### Table of density of states near the Fermi level, change in volume per atom and distance to the site's neighbours, point defects in crystals that contain vanadium

Calculation setup: PBE, code unnamed. The table gives density of states near the Fermi level, change in volume per atom and distance to the site's neighbours for 18 point defects in crystals that contain vanadium.

\begin{tabular}{lrrrrr}
\hline
crystal & crystal structure & defect & DOS within 0.4 eV of the Fermi level (states/eV per atom) & change in volume (\%) & mean distance to neighbours (Å) \\
\hline
VNiPt & Imm2 & 11.1\% Li & 0.84 & 0.2 & 2.6680 \\
VRuN & I-4m2 & O-doped, cell of 30 atoms & 0.82 & 0.3 & 2.1422 \\
Ti6TaVC4 & Cm & W-doped, cell of 24 atoms & 0.71 & -0.9 & 2.1004 \\
VSn2 & Fddd & 12.5\% Sb & 0.70 & -0.3 & 3.2782 \\
Ti3VSi2Ge2 & Pmmm & 12.5\% Al, −1.6\% biaxial strain in the (001) plane & 0.69 & 0.3 & 2.7488 \\
TiVSiGe & Pmm2 & Ta-doped, cell of 32 atoms & 0.68 & 0.5 & 2.8126 \\
NbVW2 & P2/m & 25\% Re & 0.64 & -1.1 & 2.7314 \\
TiVSi4 & Amm2 & W-doped, cell of 36 atoms & 0.52 & 0.7 & 2.6549 \\
V5SiB2 & I4/mcm & Hf-doped, cell of 32 atoms & 0.50 & 2.4 & 2.3779 \\
NbV2C3 & P-3m1 & 25\% W & 0.49 & 2.6 & 2.1712 \\
VMoN2 & P6\_3/mmc & Ni-doped, cell of 32 atoms & 0.47 & 0.5 & 2.1574 \\
VSi2 & P6\_422 & Zn-doped, cell of 27 atoms & 0.46 & 0.8 & 2.6054 \\
VInO3 & R32 & 4.17\% F & 0.44 & 1.1 & 2.1365 \\
TiV3O8 & Cmmm & Cl-doped, cell of 24 atoms & 0.42 & 8.2 & 2.4145 \\
Ta2VSi3C6 & P3m1 & 16.7\% N & 0.41 & -1.3 & 1.9393 \\
V2AlO4 & I4\_1/amd & Fe-doped, cell of 28 atoms & 0.40 & 0.1 & 2.1231 \\
VSi3C4 & P3m1 & B-doped, cell of 32 atoms & 0.28 & 1.4 & 1.9373 \\
Ta2VN3 & P3 & 25\% Ti & 0.18 & -1.9 & 2.1477 \\
\hline
\end{tabular}

I see no consistent connection between change in volume per atom and density of states near the Fermi level in these data. For the 3 entries that contain oxygen, the average change in volume per atom comes to 3.1 %, and for the remainder to 0.3 %. The largest change in volume per atom in the table belongs to Cl-doped TiV3O8 (8.2 %), the smallest to Ta2VN3 with 25% Ti (-1.9 %).